### Crystals of space group R3: shear modulus and Debye temperature

The shear modulus and Debye temperature below were calculated for 8 crystals of space group R3 with PBEsol, using VASP 6.6.1.

\begin{tabular}{lrr}
\hline
crystal & shear modulus (GPa) & elastic Debye temperature (K) \\
\hline
TiPbBi2O6 & 17.6 & 196.18 \\
AlGaIn2S6 & 30.4 & 326.27 \\
KNaSb2O6 & 32.3 & 360.06 \\
MgZnSn2O6 & 64.3 & 478.64 \\
YScAlInO6 & 80.3 & 568.50 \\
MgZnGe2O6 & 81.3 & 592.70 \\
MgZnSi2O6 & 102.3 & 763.05 \\
Co3NiSi3Ge & 104.3 & 560.86 \\
\hline
\end{tabular}

A higher Debye temperature tends to go with a higher shear modulus. MgZnGe2O6 goes against this: its Debye temperature is higher than that of Co3NiSi3Ge (592.70 K against 560.86 K), yet its shear modulus is lower (81.3 GPa against 104.3 GPa). At 104.3 GPa, the shear modulus of Co3NiSi3Ge is the highest in the table. At 17.6 GPa, that of TiPbBi2O6 is the lowest. With one element replaced by the next in its group, the shear modulus goes down each time: MgZnSi2O6 102.3 GPa, MgZnGe2O6 81.3 GPa, MgZnSn2O6 64.3 GPa.

Whether every one of these crystals can actually be made is not settled by such calculations. Some exist only on paper.